### Results for point defects in crystals that contain indium, maximum shift of a host atom, outward shift of the neighbours and defect formation energy

Below are maximum shift of a host atom, outward shift of the neighbours and defect formation energy for 10 point defects in crystals that contain indium. Every value comes from MACE-MPA-0 calculations done in MACE 0.3.16.

| crystal | crystal structure | defect | max. shift of a host atom (Å) | mean outward shift of neighbours (Å) | defect formation energy (eV) |
|---|---|---|---|---|---|
| ScAl4InN6 | P3m1 | Sc-on-Al antisite (site 3 of 4), cell of 36 atoms | 0.2 | 0.14 | -0.3 |
| AlIn5Sb6 | Pmm2 | Al-on-In antisite (site 2 of 3), cell of 24 atoms | 0.2 | -0.14 | -0.1 |
| InNi3Bi | P-6m2 | Bi vacancy, cell of 29 atoms | 1.1 | -1.09 | 0.4 |
| InAg3 | Cu3Au type | Ag vacancy, cell of 31 atoms | 0.1 | -0.04 | 0.5 |
| AlInSbAs | P3m1 | In vacancy, cell of 35 atoms | 0.3 | -0.26 | 1.7 |
| LaInPt4 | F-43m | Pt vacancy, cell of 23 atoms | 0.2 | -0.04 | 1.7 |
| ZnIn2GeO6 | R-3 | In-on-Ge antisite, cell of 40 atoms | 0.2 | 0.19 | 1.8 |
| Al2In3P5 | Imm2 | P vacancy (site 1 of 3), cell of 29 atoms | 0.5 | -0.29 | 2.2 |
| Nb2InC | P6_3/mmc | C vacancy, cell of 31 atoms | 0.0 | 0.03 | 2.5 |
| Ga3InN4 | Pm | N vacancy (site 3 of 4), cell of 31 atoms | 0.4 | -0.09 | 2.7 |

The largest maximum shift of a host atom in the table belongs to the Bi vacancy in InNi3Bi (1.1 Å), the smallest maximum shift of a host atom to the C vacancy in Nb2InC (0.0 Å). As a rule, though with exceptions, the outward shift of the neighbours is smaller in crystals whose maximum shift of a host atom is larger. An exception is the Sc-on-Al antisite in ScAl4InN6 against the Ag vacancy in InAg3. Its maximum shift of a host atom is larger (0.2 Å against 0.1 Å), yet its outward shift of the neighbours is larger (0.14 Å against -0.04 Å).

These are neutral defects, with energies given for exchange of atoms with the pure elements.